**Computed volume per atom and density for crystals of space group P6_3/mmc**

For 13 crystals of space group P6_3/mmc, we calculated the volume per atom and density with r2SCAN+rVV10, using VASP, and the results are collected in the table below.

| crystal | volume per atom (Å³) | density (g/cm³) |
|---|---|---|
| Ti3GaC2 | 12.432 | 5.3 |
| LiSe | 19.159 | 3.7 |
| CuO | 12.135 | 5.4 |
| TiS2 | 19.583 | 3.2 |
| VSe2 | 20.689 | 5.6 |
| Ge | 22.610 | 5.3 |
| NiSe2 | 19.039 | 6.3 |
| NbSe2 | 22.493 | 6.2 |
| TiSe2 | 22.504 | 5.1 |
| NbS2 | 19.717 | 4.4 |
| Se2C | 16.525 | 5.7 |
| TaSe2 | 22.515 | 8.3 |
| NaB | 14.867 | 1.9 |

The volume per atom does not follow the density in any evident way across this set. To obtain the density in g/cm³, the mean atomic mass in u is divided by the volume per atom in Å³, and the result is multiplied by 1.6605. The mean volume per atom is 20.418 Å³ among the 7 crystals that contain selenium and 16.891 Å³ among the rest.